Calculations with rigid-ion Morse in LAMMPS were carried out for 16 crystals that contain germanium, and the resulting density, elastic constant C12 and Poisson's ratio are tabulated below.

| crystal | structure | density (g/cm³) | C12 (GPa) | Poisson's ratio |
|---|---|---|---|---|
| GeO2 | R32 | 2.86 | 29.00 | 0.357 |
| GeO2 | Pa-3 | 6.49 | 214.25 | 0.320 |
| MgZnGe2O6 | R3 | 5.59 | 147.87 | 0.295 |
| BaSi3GeO9 | P-6c2 | 3.89 | 57.56 | 0.289 |
| ZrMn2GeO6 | R3 | 5.49 | 125.12 | 0.286 |
| BaGeO3 | cubic perovskite | 7.13 | 159.91 | 0.284 |
| Ca2SiGeO6 | Fm-3m | 4.56 | 183.94 | 0.281 |
| BaSrGe2O6 | P4/mmm | 6.66 | 162.36 | 0.278 |
| SrGeO3 | cubic perovskite | 6.17 | 158.09 | 0.268 |
| ZrGe2O6 | P-31m | 5.87 | 173.38 | 0.262 |
| GeSnO4 | P-42_1m | 6.65 | 189.20 | 0.260 |
| Ba6GeO8 | Fm-3m | 5.61 | 30.39 | 0.258 |
| Ba2GeSnO6 | P4/mmm | 7.15 | 116.80 | 0.258 |
| Ba2ZrGeO6 | P4/mmm | 6.59 | 102.07 | 0.254 |
| Sr6GeO8 | Fm-3m | 4.74 | 39.68 | 0.254 |
| Ca6GeO8 | Fm-3m | 3.51 | 56.65 | 0.253 |

Of the crystals listed, GeO2 (R32) has the highest Poisson's ratio (0.357), while Ca6GeO8 has the lowest Poisson's ratio (0.253). When the elastic constant C12 is compared with the Poisson's ratio, no consistent pattern is found for these crystals. Along Ca6GeO8 0.253, Sr6GeO8 0.254, Ba6GeO8 0.258, where one element moves down its group while the rest is kept fixed, the Poisson's ratio increases steadily.